Calculated gap between filled and empty levels and outward shift of the neighbours for point defects in crystals that contain aluminium

Calculations with PBEsol in VASP 6.6.1 gave the gap between filled and empty levels and outward shift of the neighbours of the 13 point defects in crystals that contain aluminium listed here.

```
crystal     crystal structure                                               defect  gap between filled and empty levels (eV)  mean outward shift of neighbours (Å)
AlTlSeS                   R3m                         Se vacancy, cell of 27 atoms                                     0.000                                   0.3
AlGa2In3N6               P3m1    In-on-Ga antisite (site 2 of 2), cell of 36 atoms                                     0.429                                   0.2
Al3Ga2AsP4                R3m    As-on-Al antisite (site 3 of 3), cell of 30 atoms                                     0.203                                   0.1
AlIn2Sb2As               P3m1                  In-on-Al antisite, cell of 24 atoms                                     0.000                                   0.1
Al5As2P3                  R3m    Al-on-As antisite (site 2 of 2), cell of 30 atoms                                     0.000                                   0.1
Al2Ga2AsP3                 Pm    Al-on-Ga antisite (site 4 of 4), cell of 32 atoms                                     1.178                                   0.0
Al3GaO6                    Cm            O vacancy (site 1 of 6), cell of 29 atoms                                     2.579                                   0.0
AlGa2InO6                  R3    Al-on-Ga antisite (site 2 of 2), cell of 40 atoms                                     2.675                                  -0.1
ScAl3O6                    Cm  O vacancy (next to 1 Al and 2 Sc), cell of 29 atoms                                     1.169                                  -0.1
AlIn4As4P                  Cm    Al-on-In antisite (site 2 of 4), cell of 30 atoms                                     0.211                                  -0.1
AlAuO2               P6_3/mmc                          O vacancy, cell of 31 atoms                                     1.182                                  -0.2
AlGa6As7                  R3m           Ga vacancy (site 2 of 6), cell of 41 atoms                                     0.000                                  -0.3
AlGaInSb3                Imm2                         In vacancy, cell of 29 atoms                                     0.000                                  -0.5
```

The Se vacancy in AlTlSeS showed the largest outward shift of the neighbours in the table (0.3 Å), while the smallest outward shift of the neighbours, -0.5 Å, was found for the In vacancy in AlGaInSb3. Sorting the crystals by outward shift of the neighbours left their values of gap between filled and empty levels without any clear pattern.